# Calculated density of states near the Fermi level and mean nearest-neighbour distance for films with (001) faces that contain gold

Here are 9 films with (001) faces that contain gold with their density of states near the Fermi level and mean nearest-neighbour distance. These values come from PBEsol calculations run in VASP.

| crystal | crystal structure | film | DOS within 0.2 eV of the Fermi level (states/eV per atom) | mean nearest-neighbour distance (Å) |
|---|---|---|---|---|
| Au(001) | fcc | 12.4 Å | 0.27 | 2.8680 |
| Cu2Au3(001) | – | 7 Å, Cu at the surface | 0.31 | 2.5566 |
| BeAu(001) | P2_13 | 7.0 Å | 0.31 | 2.3649 |
| Al3Au4Ge(001) | – | 12 Å, Ge at the surface | 0.31 | 2.5745 |
| AuSn2(001) | I4/mmm | 19.4 Å | 0.38 | 2.9736 |
| Ag2Au5Pd3(001) | – | 12 Å, Ag at the surface | 0.39 | 2.7924 |
| InCu2Au2Sn(001) | – | 13 Å, In at the surface | 0.40 | 2.6833 |
| Zn2Au3(001) | – | 7 Å, Zn at the surface | 0.43 | 2.6162 |
| AuSn4(001) | Ccce | 9.8 Å | 0.46 | 2.7736 |

Density of states near the Fermi level and mean nearest-neighbour distance don't seem to be connected in any obvious way here. The mean density of states near the Fermi level is 0.41 states/eV per atom for the 3 crystals that contain tin and 0.34 states/eV per atom for all the others. The density of states near the Fermi level ranges from 0.27 states/eV per atom for Au(001) up to 0.46 states/eV per atom for AuSn4(001).